Listed: minimum direct gap and ionisation energy of 12 films that contain calcium. All values were calculated with r2SCAN in VASP 6.6.1.

| crystal | crystal structure | film | minimum direct gap (eV) | ionisation energy (eV) |
|---|---|---|---|---|
| Ca2BrN(11-20) | R-3m | 5.5 Å | 0.952 | 2.91 |
| SrCaZn4P4(010) | C2/m | 6.0 Å | 1.217 | 4.21 |
| CaZnO2(11-20) | R-3m | 6.4 Å | 1.958 | 4.24 |
| CaBe2As2(11-20) | P-3m1 | 5.8 Å | 1.448 | 4.35 |
| CaCu2O3(100) | Pmmn | 4.1 Å | 0.384 | 4.83 |
| CaZn2P2(10-11) | P-3m1 | 12.3 Å | 1.346 | 5.03 |
| CaCd2C3N6(010) | C2/m | 10.7 Å | 3.132 | 5.49 |
| CaAl2O4(010) | P2_1/m | 3.8 Å | 4.471 | 5.56 |
| CaH2(010) | Pnma | 3.6 Å | 4.213 | 5.74 |
| CsCaBr3(10-10) | P6_3/mmc | 6.7 Å | 5.068 | 6.42 |
| CaBrCl(110) | P2/m | 10.6 Å | 5.162 | 7.15 |
| CaF2(010) | Pmc2_1 | 16.7 Å | 6.471 | 8.28 |

Of all entries, the ionisation energy is highest for CaF2(010), at 8.28 eV, and lowest for Ca2BrN(11-20), at 2.91 eV. The ionisation energy and the minimum direct gap tend to increase together. Against the tendency, the minimum direct gap of CaCu2O3(100) is smaller than that of SrCaZn4P4(010) (0.384 eV against 1.217 eV), although CaCu2O3(100) has the higher ionisation energy (4.83 eV against 4.21 eV).